The table lists the density of states near the Fermi level and distance to the site's neighbours of 11 point defects in crystals that contain ruthenium. All values were calculated with PBEsol in Quantum ESPRESSO 7.5.

| crystal | crystal structure | defect | DOS within 0.4 eV of the Fermi level (states/eV per atom) | mean distance to neighbours (Å) |
|---|---|---|---|---|
| RuWO5 | Amm2 | 10% F | 0.227 | 2.133 |
| RuB2 | Pmmn | Co-doped, cell of 24 atoms | 0.303 | 2.115 |
| ZrTiRuN3 | P3m1 | 16.7% S | 0.346 | 2.688 |
| SrRuO3 | Imma | 16.7% N | 0.349 | 1.782 |
| ZrRuPb2O6 | I4mm | 16.7% N | 0.380 | 2.095 |
| BaRu2As2 | I4/mmm | 10% Si | 0.396 | 2.333 |
| LaRu2Si2 | I4/mmm | 10% Sb | 0.483 | 2.557 |
| RuO2 | rutile | 25% Bi | 0.640 | 2.201 |
| ScRu | CsCl type | Zr-doped, cell of 32 atoms | 0.877 | 2.730 |
| RhRu9 | P-6m2 | 11.1% Pd | 0.917 | 2.715 |
| PtRhRu2 | Pmm2 | 25% Au | 1.393 | 2.734 |

- There is a broad trend in the table. A larger distance to the site's neighbours tends to go with a higher density of states near the Fermi level, though not in every case.
- RuWO5 with 10% F and SrRuO3 with 16.7% N go against this. Although RuWO5 with 10% F has the larger distance to the site's neighbours of the two (2.133 Å and 1.782 Å), its density of states near the Fermi level of 0.227 states/eV per atom is lower than the 0.349 states/eV per atom of SrRuO3 with 16.7% N.
- Compare Zr-doped ScRu and PtRhRu2 with 25% Au. Their distances to the site's neighbours nearly match at 2.730 Å and 2.734 Å, while their densities of states near the Fermi level are 0.877 states/eV per atom and 1.393 states/eV per atom.
- PtRhRu2 with 25% Au has the largest distance to the site's neighbours in the table, 2.734 Å. The smallest distance to the site's neighbours belongs to SrRuO3 with 16.7% N, at 1.782 Å.
- Splitting the table helps here. The 4 crystals that contain oxygen have a mean distance to the site's neighbours of 2.053 Å, the others one of 2.553 Å.